We calculated the distance to the site's neighbours and change in volume per atom of 12 point defects in crystals that contain lanthanum with MACE-MPA-0 as implemented in MACE, and the table that follows reports the values obtained.

| crystal | crystal structure | defect | mean distance to neighbours (Å) | change in volume (%) |
|---|---|---|---|---|
| La4Sb3 | I-43d | 8.33% Pb | 3.3901 | 0.481 |
| LaY3Se4 | Pm-3m | 25% Sr | 2.9259 | 0.501 |
| KLaTi2O6 | Pmm2 | Na-doped, cell of 40 atoms | 2.8448 | -1.267 |
| LaPd2Sb2 | P4/nmm | 25% Pb | 2.7601 | 1.605 |
| LaSi | Pnma | 25% In | 2.7352 | 8.096 |
| LaTiSi2 | Pmc2_1 | 25% Nb | 2.6792 | -0.075 |
| La2O3 | P-3m1 | Eu-doped, cell of 45 atoms | 2.5614 | -0.089 |
| CsLaNF | R3m | O-doped, cell of 28 atoms | 2.4671 | 1.010 |
| LaCuO2 | R-3m | P-doped, cell of 32 atoms | 2.0793 | 0.167 |
| LaYO3 | P3m1 | 16.7% Zr | 2.0589 | -1.148 |
| Ba2LaAg3O7 | Pmmm | 7.14% N | 2.0245 | 0.605 |
| La2SiO5 | P2_1/c | Ge-doped, cell of 32 atoms | 1.7667 | 0.997 |

No evident connection between the change in volume per atom and the distance to the site's neighbours can be read from the table. The 3 crystals that contain silicon have a mean change in volume per atom of 3.006 %, while the remaining crystals average 0.207 %. The calculated change in volume per atom reaches its largest value for LaSi with 25% In, namely 8.096 %, and its smallest for Na-doped KLaTi2O6, namely -1.267 %.